The values in the following table, the longitudinal speed of sound, Poisson's ratio and lattice parameter a of 8 crystals with the wurtzite structure, were obtained from PBEsol calculations in Quantum ESPRESSO 7.5.

```
crystal  longitudinal speed of sound (km/s)  Poisson's ratio   a (Å)
ZnTe                                   3.81            0.303  4.2782
AgCl                                   3.00            0.469  4.1990
LiBr                                   3.13            0.367  4.1340
CuBr                                   3.63            0.398  3.9348
CdO                                    4.33            0.426  3.6346
SnC                                    6.14            0.229  3.5504
LiF                                    6.14            0.335  3.0955
SiC                                   12.05            0.174  3.0759
```

The lattice parameter a and the longitudinal speed of sound largely run against each other: a larger lattice parameter a usually comes with a lower longitudinal speed of sound. ZnTe and LiBr provide a counterexample. The lattice parameter a of ZnTe is larger (4.2782 Å against 4.1340 Å), but the longitudinal speed of sound of ZnTe is higher (3.81 km/s against 3.13 km/s). Of the crystals in the table, ZnTe has the largest lattice parameter a, at 4.2782 Å, while SiC has the smallest, at 3.0759 Å.